For 6 crystals of three elements, the table shows the densities of states near the Fermi level. These were obtained from LDA calculations in FLEUR MaX-R8.1. The crystal structures had been relaxed with r2SCAN before these calculations. The mean atomic mass is not a result of the calculations. It follows from the formula.

\begin{tabular}{lrr}
\hline
crystal & DOS within 0.2 eV of the Fermi level (states/eV per atom) & mean atomic mass (u) \\
\hline
Zr5C2N3 (R-3m) & 0.254 & 52 \\
Ta3WN4 (Imm2) & 0.294 & 98 \\
Mg2CdBi2 (P-3m1) & 0.312 & 116 \\
La2Hg3Pt3 (Amm2) & 0.511 & 183 \\
NiIrGe (P4/nmm) & 0.906 & 108 \\
Nb3Ga2W3 (R32) & 1.013 & 121 \\
\hline
\end{tabular}

Of all crystals in the table, Nb3Ga2W3 has the highest density of states near the Fermi level, at 1.013 states/eV per atom. The lowest density of states near the Fermi level belongs to Zr5C2N3, at 0.254 states/eV per atom. As a tendency, the density of states near the Fermi level is higher in crystals whose mean atomic mass is higher. This does not hold for every pair. Mg2CdBi2 does not fit the pattern when set beside NiIrGe. Its mean atomic mass is higher (116 u against 108 u). Its density of states near the Fermi level is lower (0.312 states/eV per atom against 0.906 states/eV per atom).